Outward shift of the neighbours and maximum shift of a host atom in a set of point defects in crystals that contain nitrogen

For this report, the outward shift of the neighbours and maximum shift of a host atom of 11 point defects in crystals that contain nitrogen were calculated with MACE-MPA-0+D3(BJ) using MACE, and the results are collected in the following table.

<table>
<tr><th>crystal</th><th>crystal structure</th><th>defect</th><th>mean outward shift of neighbours (Å)</th><th>max. shift of a host atom (Å)</th></tr>
<tr><td>YGaIn2N4</td><td>Cm</td><td>Ga-on-Y antisite, cell of 32 atoms</td><td>-0.2</td><td>0.254</td></tr>
<tr><td>AlBN2</td><td>R3m</td><td>B-on-Al antisite, cell of 64 atoms</td><td>-0.2</td><td>0.200</td></tr>
<tr><td>Al4GaIn7N12</td><td>P3m1</td><td>Ga-on-In antisite (site 1 of 3), cell of 24 atoms</td><td>-0.2</td><td>0.208</td></tr>
<tr><td>Si5GeN8</td><td>Pm</td><td>N vacancy (site 8 of 8), cell of 27 atoms</td><td>-0.1</td><td>0.355</td></tr>
<tr><td>ScInN2</td><td>Amm2</td><td>Sc-on-In antisite (site 2 of 3), cell of 24 atoms</td><td>0.0</td><td>0.071</td></tr>
<tr><td>YScAlInN4</td><td>P2/m</td><td>Sc-on-Al antisite, cell of 32 atoms</td><td>0.1</td><td>0.087</td></tr>
<tr><td>HfNCl</td><td>Pmmn</td><td>Cl vacancy, cell of 23 atoms</td><td>0.1</td><td>0.149</td></tr>
<tr><td>GaAlN2</td><td>Pm</td><td>Ga vacancy (site 4 of 4), cell of 31 atoms</td><td>0.1</td><td>0.184</td></tr>
<tr><td>Sc3AlN4</td><td>C2/m</td><td>Al vacancy, cell of 31 atoms</td><td>0.2</td><td>0.182</td></tr>
<tr><td>Ga6PN5</td><td>Cm</td><td>Ga vacancy (site 2 of 6), cell of 23 atoms</td><td>0.2</td><td>0.420</td></tr>
<tr><td>AlGa2N3</td><td>P3m1</td><td>Al vacancy, cell of 23 atoms</td><td>0.2</td><td>0.260</td></tr>
</table>

The two ends of the range of maximum shift of a host atom are the Ga vacancy in Ga6PN5, with the largest maximum shift of a host atom of 0.420 Å, and the Sc-on-In antisite in ScInN2, with the smallest maximum shift of a host atom of 0.071 Å. Knowing the maximum shift of a host atom of a crystal in this table does not give a clear indication of its outward shift of the neighbours. Taking only the 3 crystals that contain scandium, the mean maximum shift of a host atom is 0.113 Å, while for the remaining crystals it is 0.254 Å.